**Crystals that contain gallium: effective hole mass, effective electron mass and band gap**

Listed below are 7 crystals that contain gallium together with their effective hole mass, effective electron mass and band gap, each obtained from an LDA calculation in VASP. Each structure had already been relaxed with HSE06, and these calculations were performed on the resulting geometries.

```
crystal              hole mass (mₑ)  electron mass (mₑ)  band gap (eV)
LaGaO3 (R-3c)                 1.290                0.49          3.643
GaBiTeO6 (P312)               0.604                0.48          2.357
LaLuGa2O6 (R32)               1.701                0.43          3.715
LuGaO3 (R-3c)                 1.408                0.38          3.836
SrAlGaSe4 (P4/nbm)            0.698                0.32          1.669
Zn2GaNO2 (Cmc2_1)             0.469                0.15          1.115
Al2GaCd3Sb3Te3 (Cm)           0.089                0.04          0.433
```

Of the crystals listed, LuGaO3 has the largest band gap, at 3.836 eV, and Al2GaCd3Sb3Te3 the smallest band gap, at 0.433 eV. The effective hole mass and the band gap broadly rise together: entries whose effective hole mass is larger mostly have a band gap that is larger too. An exception is LaLuGa2O6 compared with LuGaO3: although the effective hole mass of LaLuGa2O6 is larger (1.701 mₑ against 1.408 mₑ), its band gap is smaller (3.715 eV against 3.836 eV). The band gaps here, obtained with LDA, are likely to be smaller than measured values, as is usual for this method.